Crystals of space group R-3c and their calculated maximum zone-centre phonon frequency without LO shift, volume per atom and minimum direct gap

What you see in the table are the maximum zone-centre phonon frequency without LO shift, volume per atom and minimum direct gap of 10 crystals of space group R-3c, calculated with PBE using VASP 6.6.1. The mean atomic mass is not a calculated result. It follows directly from the formula.

| crystal | max. phonon at Γ, no LO shift (cm⁻¹) | mean atomic mass (u) | volume per atom (Å³) | minimum direct gap (eV) |
|---|---|---|---|---|
| Ba4PdO6 | 451.75 | 68 | 17.770 | 1.253 |
| Sr4PdO6 | 500.62 | 50 | 15.220 | 1.571 |
| LiTaO3 | 884.26 | 47 | 10.901 | 3.280 |
| CdSiO3 | 771.02 | 38 | 9.533 | 2.397 |
| Ca4PdO6 | 562.80 | 33 | 13.043 | 1.785 |
| Al2S3 | 394.34 | 30 | 17.521 | 2.719 |
| Mg4PdO6 | 680.32 | 27 | 11.154 | 1.969 |
| ZnCO3 | 1369.54 | 25 | 9.813 | 4.487 |
| ScBO3 | 1190.96 | 21 | 10.295 | 4.135 |
| MgCO3 | 1415.79 | 17 | 9.616 | 5.606 |

Roughly speaking, the crystals with the larger volume per atom are the ones with the lower maximum zone-centre phonon frequency without LO shift, though there are exceptions. Not every pair fits. For ZnCO3 the volume per atom is 9.813 Å³ and for CdSiO3 it is 9.533 Å³, so ZnCO3 is ahead there. Its maximum zone-centre phonon frequency without LO shift, however, is higher: 1369.54 cm⁻¹ for ZnCO3, 771.02 cm⁻¹ for CdSiO3. Take CdSiO3 and MgCO3, with volume per atom values of 9.533 Å³ and 9.616 Å³. Those are nearly the same, but the maximum zone-centre phonon frequency without LO shift comes out as 771.02 cm⁻¹ for CdSiO3 and 1415.79 cm⁻¹ for MgCO3.